Table: formation energy and lattice parameter c for crystals of space group C222_1

Below are 6 crystals of space group C222_1 with their formation energy and lattice parameter c, each calculated in SIESTA 5.4.2 using PBEsol.

| crystal | formation energy (eV/atom) | c (Å) |
|---|---|---|
| Li2AlGaO4 | -2.41 | 6.3919 |
| Ba2Si3Ge | -0.51 | 6.5655 |
| AlGaInAs3 | -0.31 | 5.8285 |
| In3SbP2 | -0.13 | 6.1274 |
| GePb3C2 | 1.20 | 5.6940 |
| SnPb3C2 | 1.25 | 5.8431 |

A larger lattice parameter c mostly comes with a lower formation energy. Not every pair follows the rule. The lattice parameter c of Ba2Si3Ge is larger than that of Li2AlGaO4, 6.5655 Å against 6.3919 Å, yet its formation energy, -0.51 eV/atom, is higher than that of Li2AlGaO4, -2.41 eV/atom.